# Table of maximum zone-centre phonon frequency without LO shift, elastic constant C33, minimum optical phonon frequency and volume per atom for elemental crystals

Below are maximum zone-centre phonon frequency without LO shift, elastic constant C33, minimum optical phonon frequency and volume per atom for 10 elemental crystals. All numbers come from PET-OMat-S calculations run in UPET 0.3.1.

```
crystal,"max. phonon at Γ, no LO shift (cm⁻¹)",C33 (GPa),min. optical phonon at Γ (cm⁻¹),volume per atom (Å³)
Te (P3_121),133.9,48.94,79.3,35.18
Ti (hcp),241.1,200.53,154.5,17.33
Os (hcp),205.6,792.62,158.9,14.36
Ta (P6/mmm),144.8,472.30,-102.7,18.66
Nb (P6/mmm),187.5,302.12,-169.5,18.71
Y (hcp),141.0,63.25,77.2,32.85
Gd (hcp),85.1,62.93,63.0,32.69
Te (P3_221),133.7,48.74,78.6,35.17
Sb (R-3m),148.8,41.53,116.5,32.02
Al (P6_3/mmc),302.2,113.19,85.9,16.44
```

Sorting by volume per atom puts the crystals roughly, but not strictly, in order of falling elastic constant C33. Te (P3_121) and Sb go against this: Te (P3_121) has the larger volume per atom (35.18 Å³ against 32.02 Å³), yet its elastic constant C33 is higher, 48.94 GPa against 41.53 GPa.

Likewise for Ta against Al: the volume per atom of Ta is larger, 18.66 Å³ against 16.44 Å³, yet its elastic constant C33 is higher, 472.30 GPa against 113.19 GPa. Between Sb (41.53 GPa) and Os (792.62 GPa) lies the whole spread of elastic constant C33 in this table. Phonon table: frequencies listed as negative are imaginary. An imaginary frequency shows that this form of the structure is not stable.